Calculated mean nearest-neighbour distance and work function of films that contain lithium

For 17 films that contain lithium, the mean nearest-neighbour distance and work function come from calculations with r2SCAN in VASP 6.6.1. The table collects them.

| crystal | crystal structure | film | mean nearest-neighbour distance (Å) | work function (eV) |
|---|---|---|---|---|
| Ba2Li2CS(11-20) | P-6m2 | 4.1 Å | 2.4252 | 2.1 |
| LiCoAs(001) | P4/nmm | 18.2 Å | 2.4384 | 2.9 |
| NaLi(110) | – | 10 Å, Na at the surface | 2.9651 | 3.2 |
| LiLu2Pt(110) | Heusler | 7.2 Å | 2.9009 | 3.5 |
| Li2CdGe(110) | Heusler | 9.0 Å | 2.7777 | 3.5 |
| LiMgPdSn(110) | F-43m | 9.1 Å | 2.7155 | 3.6 |
| LiHg(110) | CsCl type | 11.5 Å | 2.8343 | 3.7 |
| LiBi(110) | P4/mmm | 9.4 Å | 3.0155 | 3.7 |
| LiGa2Ir(110) | Heusler | 4.3 Å | 2.5338 | 3.8 |
| LiSc2Pt(110) | Heusler | 9.2 Å | 2.7545 | 3.8 |
| LiSc(0001) | – | 10 Å, Sc at the surface | 3.0527 | 3.9 |
| LiRh2As(110) | Heusler | 10.3 Å | 2.5018 | 4.0 |
| LiPb(110) | – | 10 Å, Pb at the surface | 2.9751 | 4.1 |
| LiCdPtSn(110) | F-43m | 6.9 Å | 2.7890 | 4.2 |
| LiAu(0001) | – | 10 Å, Au at the surface | 2.5931 | 4.4 |
| LiFeO2(001) | I4_1/amd | 6.1 Å | 2.0113 | 4.5 |
| LiC6(10-10) | P6/mmm | 7.5 Å | 1.4843 | 5.7 |

The work function is largest for LiC6(10-10) (5.7 eV) and smallest for Ba2Li2CS(11-20) (2.1 eV). In this table, the work function and the mean nearest-neighbour distance show no clear relation.